Density, volume per atom and formation energy for a set of crystals that contain nitrogen

For 6 crystals that contain nitrogen, we calculated the density, volume per atom and formation energy with PBEsol+SOC, using VASP 6.6.1, and collect the results in the following table. No calculation is needed for the mean atomic mass, which follows from the formula.

```
crystal,structure,density (g/cm³),volume per atom (Å³),mean atomic mass (u),formation energy (eV/atom)
ZrN,rock salt,7.397,11.81,52.62,-1.9696
TiMoN2,P-3m1,7.421,9.61,42.96,-1.2009
ZrMoN2,P-3m1,8.230,10.85,53.80,-1.0471
ZrHfN2,P4/mmm,10.686,11.57,74.43,-1.9628
HfMoN2,P-3m1,11.773,10.67,75.61,-1.0631
HfN,rock salt,14.112,11.33,96.25,-1.9626
```

In most cases, a higher mean atomic mass goes together with a higher density. ZrN is an exception to this trend: its mean atomic mass is higher than that of TiMoN2 (52.62 u against 42.96 u), yet its density is lower (7.397 g/cm³ against 7.421 g/cm³). Density equals mean atomic mass over volume per atom. If these are given in u and Å³, the factor 1.6605 converts the ratio to g/cm³. The mean density is 12.190 g/cm³ for the 3 crystals that contain hafnium and 7.683 g/cm³ for all other entries.